Using HSE06 in the unnamed plane-wave code, the minimum direct gaps were calculated for 9 crystals of space group R3m that contain selenium, and the results are tabulated below. The geometries used were relaxed with r2SCAN in advance. The mean atomic mass is not a calculated result but follows from the formula.

| crystal | mean atomic mass (u) | minimum direct gap (eV) |
|---|---|---|
| Zn2CdHgSe4 | 94.96 | 1.01 |
| Cd5Te4Se | 115.14 | 1.23 |
| Cd5Se4S | 91.00 | 1.52 |
| Cd4HgTe3Se2 | 119.10 | 0.72 |
| Zn5Te4Se | 91.63 | 1.66 |
| MgCd4Te3Se2 | 101.47 | 1.14 |
| ZnCd4Te3Se2 | 105.58 | 1.11 |
| ZnCdSe2 | 83.93 | 1.68 |
| Al4CdAs4Se | 59.90 | 2.38 |

As a tendency, a larger minimum direct gap goes with a lower mean atomic mass. Compare Cd5Te4Se with Zn2CdHgSe4: the minimum direct gap is 1.23 eV against 1.01 eV, so larger for Cd5Te4Se, while the mean atomic mass of Cd5Te4Se is higher, 115.14 u against 94.96 u. Averaged over the 5 crystals that contain tellurium, the minimum direct gap is 1.17 eV. The remaining crystals average 1.65 eV.